**Exercise: formation energy and longitudinal speed of sound for a set of crystals of four elements**

The table below lists the formation energy and longitudinal speed of sound of 15 crystals of four elements, all calculated with PET-OMAD-S in UPET.

| crystal | structure | formation energy (eV/atom) | longitudinal speed of sound (km/s) |
|---|---|---|---|
| Sc4Al3GaN8 | Pm | -1.50 | 9.49 |
| Al6GaBP8 | P-42m | -0.46 | 7.62 |
| Zr7HfC2N6 | Pm | -1.75 | 7.25 |
| CaMg2C3N6 | C2/m | -0.77 | 7.21 |
| Ta3Mo3C4N2 | P2 | -0.59 | 7.03 |
| YSc2In3N6 | Imm2 | -0.88 | 6.88 |
| YAlIn2N4 | Pm | -0.72 | 5.94 |
| Al4SbAs2N | Pmm2 | -0.33 | 5.45 |
| Ti2Pd3MoGe3 | Amm2 | -0.58 | 5.35 |
| Al3In2SbAs4 | Cm | -0.27 | 4.53 |
| Al3Ga2Sb4As | Cm | -0.16 | 4.40 |
| Al3Ga2InSb6 | P1 | -0.10 | 4.06 |
| Al2InBiAs2 | P3m1 | -0.15 | 3.80 |
| AlIn2Bi2P | I-4m2 | 0.03 | 3.36 |
| Ga3InTl4Se8 | P-42m | -0.52 | 2.62 |

At one end of the range of longitudinal speeds of sound stands Sc4Al3GaN8, with 9.49 km/s. At the other end is Ga3InTl4Se8, with 2.62 km/s. Crystals with a higher formation energy tend, on the whole, to have a lower longitudinal speed of sound. Compare Al6GaBP8 with YSc2In3N6: Al6GaBP8 has the higher formation energy, -0.46 eV/atom as against -0.88 eV/atom, and yet its longitudinal speed of sound (7.62 km/s) is higher than that of YSc2In3N6 (6.88 km/s). Likewise, Al3Ga2Sb4As has a higher formation energy than Ga3InTl4Se8 (-0.16 eV/atom and -0.52 eV/atom respectively), while its longitudinal speed of sound is higher (4.40 km/s and 2.62 km/s). The 7 crystals that contain nitrogen have a mean longitudinal speed of sound of 7.04 km/s, while the others average 4.47 km/s.